The following values of formation energy, band gap and lattice parameter a were obtained by calculation for 14 crystals of space group F-43m that contain oxygen. All calculations used PBE as implemented in GPAW.

| crystal | formation energy (eV/atom) | band gap (eV) | a (Å) |
|---|---|---|---|
| ZnSO4 | -1.3150 | 4.27 | 7.8766 |
| LaMnTlMoO6 | -1.9471 | 0.00 | 7.9948 |
| KNaTaNbO6 | -2.5708 | 1.85 | 7.9999 |
| SrYTaZnO6 | -2.5725 | 2.52 | 8.0023 |
| TaFeGePbO6 | -1.5370 | 0.24 | 8.0062 |
| CaTaFePbO6 | -2.0866 | 0.19 | 8.0160 |
| SrTiSnPbO6 | -2.2240 | 2.92 | 8.0649 |
| TiGeO4 | -2.2697 | 4.22 | 8.2512 |
| BaSrHfSnO6 | -2.7495 | 3.78 | 8.3193 |
| ZnAl4CdO8 | -2.4709 | 3.10 | 8.3419 |
| BaCaYSbO6 | -2.5800 | 3.51 | 8.3921 |
| KIO4 | -0.4227 | 2.12 | 8.4390 |
| MgZn4O8 | -0.7431 | 0.00 | 8.5129 |
| K2CaZrO4 | -2.2814 | 1.57 | 9.5129 |

In this table the lattice parameter a and the band gap show no clear relation. The largest lattice parameter a in the table is that of K2CaZrO4, at 9.5129 Å, and the smallest is that of ZnSO4, at 7.8766 Å. The lattice parameter a of TaFeGePbO6 is 8.0062 Å and that of SrTiSnPbO6 is 8.0649 Å, almost equal. Their band gap, however, differs clearly: 0.24 eV against 2.92 eV. A mean lattice parameter a of 8.6506 Å is found for the 3 crystals that contain potassium, and one of 8.1617 Å for the others.